Calculated formation energy, lattice parameter c and volume per atom of crystals with the wurtzite structure

For 15 crystals with the wurtzite structure, the table gives the formation energy, lattice parameter c and volume per atom as calculated with PET-OMat-S. The calculations were run in UPET.

| crystal | formation energy (eV/atom) | c (Å) | volume per atom (Å³) |
|---|---|---|---|
| InN | 0.0319 | 5.7938 | 16.087 |
| VN | -0.8549 | 5.2909 | 10.944 |
| GeC | 0.3726 | 5.3435 | 12.209 |
| AlSb | -0.1434 | 7.2164 | 30.237 |
| HfN | -1.4209 | 5.7587 | 14.758 |
| HgS | -0.1236 | 6.9181 | 27.014 |
| BAs | 0.0036 | 5.6139 | 14.002 |
| WN | -0.1722 | 6.4108 | 11.948 |
| CdS | -0.6487 | 6.8325 | 26.173 |
| ZnTe | -0.4744 | 7.1696 | 29.570 |
| WAs | 0.4061 | 8.8802 | 17.652 |
| BiSb | 0.1333 | 6.6362 | 41.362 |
| MoN | -0.2688 | 6.2408 | 11.806 |
| VSe | -0.2653 | 6.9065 | 23.885 |
| NbN | -0.7219 | 6.0837 | 13.437 |

The volume per atom ranges from 10.944 Å³ for VN to 41.362 Å³ for BiSb. Across most of the table, the crystals with a larger lattice parameter c are also the ones with a larger volume per atom. This does not hold for WAs and BiSb. Although WAs has the larger lattice parameter c of the two (8.8802 Å against 6.6362 Å), its volume per atom is smaller, at 17.652 Å³ against 41.362 Å³. WN and HfN also depart from the tendency: the lattice parameter c is larger for WN (6.4108 Å) than for HfN (5.7587 Å), whereas the volume per atom is smaller for WN (11.948 Å³) than for HfN (14.758 Å³). If only the 6 crystals that contain nitrogen are considered, the mean volume per atom is 13.163 Å³. The remaining crystals give a mean of 24.678 Å³.